Values of lattice parameter b and lattice parameter a were calculated for 10 crystals of space group P2_1 that contain germanium using PET-OMAD-S in UPET and are tabulated here.

| crystal | b (Å) | a (Å) |
|---|---|---|
| WMoGe2 | 4.9447 | 4.951 |
| Co2SiGe | 4.4727 | 4.472 |
| Zn2SiGeN4 | 5.0985 | 5.343 |
| GeSn | 6.3522 | 6.302 |
| Pd2SiGe | 4.7038 | 5.133 |
| CoIrSiGe | 4.6117 | 4.656 |
| RuMoGe2 | 4.8206 | 4.917 |
| ScVSiGe | 5.0428 | 6.703 |
| SiGeN2O | 4.9890 | 5.372 |
| CoNiSiGe | 4.5278 | 4.508 |

There is a positive tendency: where the lattice parameter b is larger, the lattice parameter a is usually larger. Compare WMoGe2 and Pd2SiGe: the lattice parameter b is 4.9447 Å for WMoGe2 and 4.7038 Å for Pd2SiGe, so WMoGe2 has the larger lattice parameter b. Its lattice parameter a is nevertheless smaller, at 4.951 Å against 5.133 Å. For Zn2SiGeN4 and ScVSiGe, the lattice parameter b hardly differs (5.0985 Å against 5.0428 Å), whereas the lattice parameter a differs markedly (5.343 Å against 6.703 Å). Averaged over the 3 crystals that contain cobalt, the lattice parameter b is 4.5374 Å. For the rest of the table the mean is 5.1359 Å.